We calculated the maximum shift of a host atom and outward shift of the neighbours of 20 point defects in crystals that contain selenium with PET-OMat-S+D3(BJ), using UPET 0.3.1, and collected the results in the table below.

<table>
<tr><th>crystal</th><th>crystal structure</th><th>defect</th><th>max. shift of a host atom (Å)</th><th>mean outward shift of neighbours (Å)</th></tr>
<tr><td>ZnHg2SeS2</td><td>P3m1</td><td>Se vacancy, cell of 23 atoms</td><td>0.650</td><td>-0.4</td></tr>
<tr><td>Ga4Te2SeS</td><td>P3m1</td><td>Se vacancy (site 1 of 2), cell of 47 atoms</td><td>0.357</td><td>-0.4</td></tr>
<tr><td>Cd4TeSeS2</td><td>R3m</td><td>Cd vacancy (next to 1 S and 3 Se), cell of 31 atoms</td><td>0.291</td><td>-0.3</td></tr>
<tr><td>Cd3HgTe2Se2</td><td>P3m1</td><td>Cd vacancy (site 3 of 3), cell of 31 atoms</td><td>0.390</td><td>-0.2</td></tr>
<tr><td>ZnCdHgSe3</td><td>Imm2</td><td>Zn vacancy, cell of 29 atoms</td><td>0.202</td><td>-0.2</td></tr>
<tr><td>BiSb3Te5Se</td><td>Cm</td><td>Te vacancy (site 3 of 5), cell of 29 atoms</td><td>0.142</td><td>-0.1</td></tr>
<tr><td>W2Se3S</td><td>P3m1</td><td>W vacancy (next to 6 Se), cell of 23 atoms</td><td>0.063</td><td>-0.1</td></tr>
<tr><td>W3MoSe4S4</td><td>Pmm2</td><td>Se vacancy (next to 1 Mo and 2 W), cell of 23 atoms</td><td>0.058</td><td>-0.1</td></tr>
<tr><td>WMoSe4</td><td>P-6m2</td><td>W vacancy, cell of 23 atoms</td><td>0.053</td><td>0.0</td></tr>
<tr><td>Sn2SeS3</td><td>Pm</td><td>Sn vacancy (next to 5 S and 1 Se), cell of 23 atoms</td><td>0.727</td><td>0.0</td></tr>
<tr><td>W4SeS7</td><td>Cm</td><td>W vacancy (site 4 of 4), cell of 23 atoms</td><td>0.233</td><td>0.0</td></tr>
<tr><td>Na4Ag4Te2SeS</td><td>I4mm</td><td>Na vacancy (next to 4 Ag, 1 Se and 4 Te), cell of 23 atoms</td><td>0.069</td><td>0.0</td></tr>
<tr><td>W2Mo2SeS7</td><td>P3m1</td><td>S vacancy (site 2 of 7), cell of 35 atoms</td><td>0.096</td><td>0.0</td></tr>
<tr><td>Sn3SeS5</td><td>P3m1</td><td>Sn vacancy (site 1 of 3), cell of 35 atoms</td><td>1.208</td><td>0.0</td></tr>
<tr><td>Zr2HfSe4S2</td><td>P3m1</td><td>Se-on-S antisite (next to 3 Hf), cell of 36 atoms</td><td>0.038</td><td>0.0</td></tr>
<tr><td>Ga2SeS</td><td>P-6m2</td><td>Se-on-S antisite, cell of 72 atoms</td><td>0.045</td><td>0.0</td></tr>
<tr><td>Hf3Se2S4</td><td>P3m1</td><td>Se vacancy (site 1 of 2), cell of 35 atoms</td><td>0.049</td><td>0.0</td></tr>
<tr><td>GaIn3Se2S2</td><td>R3m</td><td>In-on-Ga antisite, +2.4% biaxial strain in the (0001) plane, cell of 32 atoms</td><td>0.150</td><td>0.1</td></tr>
<tr><td>ZrHf2Se5S</td><td>P3m1</td><td>Zr vacancy, cell of 35 atoms</td><td>1.034</td><td>0.2</td></tr>
<tr><td>Bi2SeO5</td><td>Aem2</td><td>Se vacancy, cell of 31 atoms</td><td>1.060</td><td>0.5</td></tr>
</table>

Comparing the outward shift of the neighbours with the maximum shift of a host atom across the table shows no clear pattern.